### Distance to the site's neighbours and change in volume per atom of point defects in crystals that contain selenium

The following table holds calculated distance to the site's neighbours and change in volume per atom for 18 point defects in crystals that contain selenium. VASP 6.6.1 was used with r2SCAN+rVV10 for all of them.

| crystal | crystal structure | defect | mean distance to neighbours (Å) | change in volume (%) |
|---|---|---|---|---|
| SiSe2 | Ibam | Fe-doped, cell of 36 atoms | 2.34 | −0.756 |
| Ge3SnSe3S | Pm | Bi-doped, cell of 32 atoms | 2.78 | 0.902 |
| NbWSe4 | P-6m2 | 25% P | 2.40 | −2.590 |
| Hf2TiSe3S3 | P3m1 | Bi-doped, cell of 36 atoms | 2.88 | 1.645 |
| PbSe2 | I4/mcm | As-doped, cell of 24 atoms | 2.39 | −0.321 |
| SnSeS | P3m1 | 25% Al | 2.46 | −5.848 |
| Mo4Te7Se | P3m1 | Sb-doped, cell of 36 atoms | 2.73 | −1.019 |
| Ge4TeSeS2 | Pm | 25% Ga | 2.51 | −2.846 |
| PtSe2 | CdI2 type | 16.7% Mg | 2.66 | −2.237 |
| W3MoSe8 | Pmm2 | 12.5% Br | 2.66 | 0.907 |
| Sb2Te2Se | Cm | 12.5% Si | 2.86 | −2.644 |
| GeSe | Pnma | Br-doped, cell of 32 atoms | 2.91 | −1.469 |
| TaWSe2S2 | P3m1 | Br-doped, cell of 24 atoms | 2.62 | −1.289 |
| Mo4Te4Se3S | P3m1 | Ta-doped, cell of 48 atoms | 2.76 | 0.511 |
| Mo4Te5Se3 | Pm | 12.5% Al | 2.66 | 3.513 |
| NbMoSe2S2 | P-6m2 | V-doped, cell of 24 atoms | 2.49 | 0.003 |
| GeSnTeSe | Pmn2_1 | 25% Bi, −3% biaxial strain in the (010) plane | 2.98 | −0.882 |
| NbW3Se8 | Pmm2 | Mo-doped, cell of 24 atoms | 2.54 | 0.078 |

No crystal in the table has a distance to the site's neighbours above that of GeSnTeSe with 25% Bi, which is 2.98 Å. No crystal has one below that of Fe-doped SiSe2, which is 2.34 Å. Sort the crystals by distance to the site's neighbours. The change in volume per atom then follows no clear trend. Group the crystals by whether they contain niobium. There are 3 that do, with a mean distance to the site's neighbours of 2.48 Å. The others have a mean distance to the site's neighbours of 2.68 Å. Compare Bi-doped Hf2TiSe3S3 with Sb2Te2Se with 12.5% Si. The distance to the site's neighbours is almost equal, 2.88 Å against 2.86 Å. The change in volume per atom is not, 1.645 % against −2.644 %.